Results for films with (11-20) faces that contain selenium: ionisation energy, electron affinity and band gap

The table lists the ionisation energy, electron affinity and band gap of 8 films with (11-20) faces that contain selenium. All values were calculated with PBE in CP2K. The geometries were not relaxed in these runs. They had been relaxed with PBEsol before.

```
crystal              crystal structure                     film  ionisation energy (eV)  electron affinity (eV)  band gap (eV)
MgZnSe2(11-20)                       –  10 Å, Se at the surface                     5.9                   3.598          2.323
ZnSe(11-20)                   wurtzite                    7.9 Å                     5.8                   3.619          2.215
Zn5Se2S3(11-20)                    R3m                    7.7 Å                     5.8                   3.364          2.463
Mg5Zn5Te4Se6(11-20)                  –  10 Å, Te at the surface                     5.7                   3.387          2.280
Ge2TeSe(11-20)                     R3m                    8.1 Å                     4.8                   4.174          0.633
Pb4SeS3(11-20)                    R-3m                    8.4 Å                     4.6                   3.393          1.193
La2SeO2(11-20)                   P-3m1                    8.1 Å                     4.0                   1.846          2.152
Y2SeC(11-20)                         –   7 Å, Se at the surface                     3.3                   2.527          0.780
```

In most pairs of crystals, the one with the larger band gap also has the higher ionisation energy. La2SeO2(11-20) is an exception. Its band gap is larger than that of Ge2TeSe(11-20), 2.152 eV against 0.633 eV. Yet its ionisation energy is lower, 4.0 eV against 4.8 eV. The band gap is largest for Zn5Se2S3(11-20) and smallest for Ge2TeSe(11-20). The values are 2.463 eV and 0.633 eV. The mean band gap is 2.320 eV for the 4 crystals that contain zinc. It is 1.190 eV for the remaining ones.